### Computed density and volume per atom of crystals of three elements

Calculations with MACE-MPA-0, performed in MACE, yield the density and volume per atom of the 9 crystals of three elements listed below.

```
crystal,structure,density (g/cm³),volume per atom (Å³)
NbW4C5,P-6m2,14.049,10.5
NaBO2,Amm2,2.368,11.5
MnMoP2,P-3m1,6.699,13.2
CrMoO6,P4/mmm,3.759,13.5
Cu2SO,P-4m2,5.213,13.9
Li2InPb,Heusler,6.483,21.5
Si2Ge3Pb,Imm2,5.436,24.5
CaMg2Sb2,P-3m1,3.811,28.9
Sr4BiSb,Fmm2,4.878,38.7
```

For the crystals in the table, the volume per atom does not follow the density in any evident way. The relation used here is density = mean atomic mass / volume per atom. A mass in u divided by a volume in Å³ yields g/cm³ after multiplication by 1.6605.